# Computed band gap and electron affinity for a set of films with (010) faces that contain tellurium

Listed below are the band gap and electron affinity of 16 films with (010) faces that contain tellurium, as calculated using HSE06 and the VASP 6.6.1 code. The structures entering these calculations had been optimized with PBE.

| crystal | crystal structure | film | band gap (eV) | electron affinity (eV) |
|---|---|---|---|---|
| GeSnSb2Te5(010) | Cm | 6.2 Å | 1.057 | 3.77 |
| Ge5Te3SeS(010) | Cm | 4.1 Å | 1.437 | 3.79 |
| SnPbTeS(010) | Cm | 6.6 Å | 0.804 | 3.90 |
| Sb4Te3Se3(010) | C2/m | 8.3 Å | 1.470 | 3.85 |
| ZnHg2Te3(010) | Imm2 | 13.7 Å | 1.188 | 4.27 |
| Sc2GeTe3Se(010) | Imm2 | 8.8 Å | 1.229 | 3.73 |
| Sb2Te2Se(010) | Pm | 10.5 Å | 0.578 | 4.56 |
| Ge5Te4S(010) | Cm | 8.3 Å | 1.264 | 3.88 |
| Pb5TeS4(010) | C2/m | 4.3 Å | 2.235 | 2.98 |
| Na2Au2TeSe(010) | Amm2 | 9.3 Å | 2.854 | 2.91 |
| Ge2Sb2Te5(010) | Cm | 12.2 Å | 0.770 | 4.07 |
| Ge2TeS(010) | Cm | 4.0 Å | 1.712 | 3.75 |
| Sc2GeTe2Se2(010) | Imm2 | 8.7 Å | 1.446 | 3.82 |
| P2Te3(010) | Pnma | 3.8 Å | 1.971 | 3.54 |
| Mg2TeS(010) | Cm | 8.7 Å | 3.198 | 3.05 |
| Ge3TeSeS(010) | Cm | 8.0 Å | 1.437 | 3.91 |

In general, a larger band gap is accompanied by a smaller electron affinity. An exception is Sb4Te3Se3(010): its band gap (1.470 eV) is larger than that of Sc2GeTe3Se(010) (1.229 eV), yet its electron affinity (3.85 eV) is larger than that of Sc2GeTe3Se(010) (3.73 eV). Those 4 crystals that contain antimony show a mean band gap of 0.969 eV, whereas the others show 1.731 eV.